**Calculated formation energy and minimum direct gap for crystals that contain oxygen**

For 18 crystals that contain oxygen I computed the formation energy and minimum direct gap using PBE as implemented in CP2K. The values are collected below.

| crystal | structure | formation energy (eV/atom) | minimum direct gap (eV) |
|---|---|---|---|
| CuAg3O2 | R-3m | -0.17 | 0.147 |
| Zr7As4O8 | P-1 | -2.27 | 0.331 |
| ZnO | P4_2/mnm | -1.40 | 0.751 |
| Li2TaVO6 | P4/m | -2.41 | 1.008 |
| WSi3O8 | C2 | -2.39 | 1.408 |
| MgZnO2 | P3m1 | -2.01 | 1.529 |
| AlInO3 | Cm | -2.09 | 1.595 |
| LuScAl2O6 | P4/mmm | -2.95 | 2.085 |
| SnO2 | I-4 | -1.17 | 2.244 |
| MgHgW2O8 | P2 | -2.00 | 2.543 |
| TaGaO4 | Pmc2_1 | -2.37 | 2.913 |
| YInSiGeO7 | P1 | -2.36 | 3.058 |
| LaTaSiGeO8 | I-4m2 | -2.48 | 3.067 |
| ZrTa2CdO8 | Cm | -2.70 | 3.350 |
| Zr2HfGeO8 | C222 | -2.92 | 3.423 |
| BaHf2SnO6 | Amm2 | -2.98 | 3.524 |
| Sr3Zr2HfO9 | P4/mmm | -3.31 | 3.696 |
| ZrO2 | P3_121 | -3.15 | 4.746 |

- The formation energy ranges from -3.31 eV/atom for Sr3Zr2HfO9 to -0.17 eV/atom for CuAg3O2.
- I see the formation energy and the minimum direct gap moving in opposite directions in most cases: a crystal with a higher formation energy usually has a smaller minimum direct gap.
- MgHgW2O8 does not fit this: its formation energy is higher than that of Li2TaVO6 (-2.00 eV/atom against -2.41 eV/atom), yet its minimum direct gap is larger (2.543 eV against 1.008 eV).